## Crystals of the Cu3Au type, calculated Young's modulus, mean nearest-neighbour distance and elastic constant C11

The Young's modulus, mean nearest-neighbour distance and elastic constant C11 of 9 crystals of the Cu3Au type in this table come from optB86b-vdW calculations in VASP 6.6.1.

| crystal | Young's modulus (GPa) | mean nearest-neighbour distance (Å) | C11 (GPa) |
|---|---|---|---|
| Ni3Pt | 247 | 2.5653 | 296 |
| ScSi3 | 113 | 2.8019 | 132 |
| ThSn3 | 85 | 3.3433 | 101 |
| ScIr3 | 320 | 2.7756 | 355 |
| FePt3 | 223 | 2.7483 | 319 |
| ScAl3 | 166 | 2.8925 | 180 |
| ScIn3 | 64 | 3.1764 | 95 |
| ScGa3 | 101 | 2.8870 | 136 |
| FeNi3 | 260 | 2.4834 | 295 |

Where the Young's modulus is higher, the elastic constant C11 is usually higher too. The trend fails for FeNi3 against FePt3. Young's modulus: 260 GPa and 223 GPa. Elastic constant C11: 295 GPa and 319 GPa. So FeNi3 has the higher Young's modulus, yet its elastic constant C11 is lower. ScAl3 166 GPa, ScGa3 101 GPa, ScIn3 64 GPa: only one element changes, down the group, and the Young's modulus drops with each step.